This page collects 11 crystals of space group Cmcm together with their maximum zone-centre phonon frequency without LO shift and minimum optical phonon frequency, which we calculated with PET-OMAD-S using UPET. While the other values are calculated, the mean atomic mass is read off from the composition given by the formula.

| crystal | max. phonon at Γ, no LO shift (cm⁻¹) | mean atomic mass (u) | min. optical phonon at Γ (cm⁻¹) |
|---|---|---|---|
| LiTaO3 | 883.2 | 47 | 81 |
| ZrSi2 | 436.5 | 49 | 161 |
| NbSi2 | 444.7 | 50 | 120 |
| CaGa | 209.6 | 55 | 106 |
| AlWB | 742.6 | 74 | 132 |
| BaSi | 352.2 | 83 | 63 |
| SrBiIO2 | 507.8 | 91 | 52 |
| K2AuSb | 181.5 | 99 | 27 |
| BaGe | 185.0 | 105 | 61 |
| HfPd | 177.2 | 142 | 90 |
| SrPb | 114.4 | 147 | 36 |

Sorting the table by mean atomic mass shows the maximum zone-centre phonon frequency without LO shift mostly falling, so crystals with a higher mean atomic mass usually have a lower maximum zone-centre phonon frequency without LO shift. One exception to this is AlWB, which has a higher mean atomic mass than ZrSi2 (74 u against 49 u), yet its maximum zone-centre phonon frequency without LO shift of 742.6 cm⁻¹ is higher than the 436.5 cm⁻¹ of ZrSi2. Of all the crystals in the table, LiTaO3 has the highest maximum zone-centre phonon frequency without LO shift at 883.2 cm⁻¹, while SrPb has the lowest at 114.4 cm⁻¹.